The table lists the lattice parameter a, effective hole mass and band gap of 12 crystals of space group P3m1 that contain selenium, calculated with PBE in GPAW 26.7.0.

| crystal | a (Å) | hole mass (mₑ) | band gap (eV) |
|---|---|---|---|
| Mg2BeSeS2 | 3.8903 | 0.6 | 2.52 |
| Zn5HgSe3S3 | 4.0099 | 0.3 | 0.77 |
| Zn6Se5S | 4.0126 | 0.3 | 1.24 |
| ZnSe | 4.0483 | 0.2 | 1.18 |
| MgZn2Se3 | 4.1067 | 0.4 | 1.43 |
| ZnPbSe2 | 4.1311 | 0.5 | 0.74 |
| GePb2SeS2 | 4.1455 | 0.2 | 0.47 |
| ZnCdSe2 | 4.2004 | 0.2 | 0.64 |
| MgZnCdSe3 | 4.2165 | 0.3 | 0.98 |
| MgCd5Se3S3 | 4.2599 | 0.3 | 0.84 |
| Y2CdSe4 | 4.7291 | 1.7 | 0.54 |
| Sr3SiSe | 4.9758 | 0.6 | 0.49 |

Of all entries, Mg2BeSeS2 has the largest band gap (2.52 eV) and GePb2SeS2 the smallest band gap (0.47 eV). Crystals with a larger band gap mostly have a smaller lattice parameter a.

MgZn2Se3 and Zn5HgSe3S3 run counter to this tendency. The band gap of MgZn2Se3 (1.43 eV) exceeds that of Zn5HgSe3S3 (0.77 eV), whereas the lattice parameter a of MgZn2Se3 (4.1067 Å) is larger than that of Zn5HgSe3S3 (4.0099 Å). Averaged over the 4 crystals that contain magnesium, the band gap is 1.44 eV. For the rest it is 0.76 eV.